VASP calculations with PW91 provided the electron affinity, band gap and ionisation energy of the 9 films that contain sulfur in the table. The structures used here had been relaxed previously with a separate method, PBE.

| crystal | crystal structure | film | electron affinity (eV) | band gap (eV) | ionisation energy (eV) |
|---|---|---|---|---|---|
| CdSO4(100) | Pmn2_1 | 9.9 Å | 4.93 | 2.8 | 7.7 |
| In2S3(10-11) | R-3c | 8.2 Å | 5.33 | 1.4 | 6.8 |
| CdS(110) | zinc blende | 16.7 Å | 4.67 | 1.4 | 6.0 |
| SnS2(001) | Fd-3m | 5.3 Å | 4.82 | 1.2 | 6.0 |
| SnPb2Se2S(11-20) | P3m1 | 8.6 Å | 3.53 | 1.0 | 4.5 |
| Ga2CS(11-20) | R3m | 7.0 Å | 4.27 | 1.0 | 5.2 |
| PbS(10-10) | P6_3mc | 7.1 Å | 4.16 | 0.9 | 5.1 |
| Sn5Se3S2(11-20) | R-3m | 8.4 Å | 3.79 | 0.9 | 4.7 |
| OsS2(001) | Pa-3 | 11.3 Å | 4.60 | 0.4 | 5.0 |

The band gap ranges from 0.4 eV for OsS2(001) to 2.8 eV for CdSO4(100). In general, the band gap is larger where the ionisation energy is higher. Although PbS(10-10) has a higher ionisation energy than SnPb2Se2S(11-20) (5.1 eV and 4.5 eV), its band gap of 0.9 eV is smaller than the 1.0 eV of SnPb2Se2S(11-20).